This page collects calculated density and volume per atom for 9 crystals that contain silver. The calculations used PBE in the unnamed plane-wave code.

| crystal | structure | density (g/cm³) | volume per atom (Å³) |
|---|---|---|---|
| La4Mg3InAg8 | Pm-3m | 6.941 | 24.02 |
| Mg2AgPd | P4/mmm | 6.275 | 17.39 |
| CuAg2AuSn2 | P-3m1 | 10.039 | 19.68 |
| Ag2S | Cmcm | 6.056 | 22.65 |
| In2CuAg4Au | Pmm2 | 10.466 | 18.28 |
| Cu2Ag2SO | Cmm2 | 5.660 | 19.11 |
| Li2AgGe | R-3m | 5.171 | 15.61 |
| InAg2AuO2 | P2_1/m | 7.696 | 20.12 |
| Al4NiAgPt2 | Amm2 | 9.498 | 14.53 |

The volume per atom ranges from 14.53 Å³ for Al4NiAgPt2 to 24.02 Å³ for La4Mg3InAg8. The density does not follow the volume per atom in any obvious way. Mean atomic mass divided by volume per atom gives the density. In u and Å³, this ratio still needs a factor of 1.6605. The result is then in g/cm³. Among the entries, 3 contain indium. Their volume per atom averages 20.81 Å³, while the other crystals average 18.16 Å³.

Volumes from PBE tend to be a little too large. As a result, densities are a little too low.